The following 11 point defects in crystals that contain sodium were calculated with PBE, using CP2K. For each crystal the table shows the maximum atomic spin moment and gap between filled and empty levels.

| crystal | crystal structure | defect | max. spin moment of an atom (μB) | gap between filled and empty levels (eV) |
|---|---|---|---|---|
| Na2PtO3 | Fddd | Al-doped, cell of 24 atoms | 0.217 | 0.00 |
| Na6Sn2S7 | C2/c | Al-doped, cell of 30 atoms | 0.449 | 0.22 |
| Na3ZrF8 | Cmcm | Zr-on-Na antisite (site 2 of 2), cell of 24 atoms | 0.814 | 0.00 |
| NaYZnN2 | I4mm | Au-doped, cell of 25 atoms | 0.474 | 0.00 |
| NaMnO2 | C2/m | Pt-doped, cell of 32 atoms | 3.792 | 0.27 |
| Na5AuSO2 | P4/mmm | Pb-doped, cell of 36 atoms | 0.755 | 0.45 |
| Na3CoO3 | I-43m | Zn-doped, cell of 28 atoms | 2.434 | 0.00 |
| NaScAg2As2 | P-62m | Zr-doped, cell of 36 atoms | 0.470 | 0.00 |
| NaBiF4 | R-3m | S-doped, cell of 24 atoms | 0.947 | 0.00 |
| NaYF4 | R-3m | Ti-doped, cell of 24 atoms | 1.050 | 0.00 |
| NaBiTeSe | R3m | Bi-on-Te antisite, cell of 28 atoms | 0.447 | 0.00 |

We see no clear trend connecting the gap between filled and empty levels to the maximum atomic spin moment here.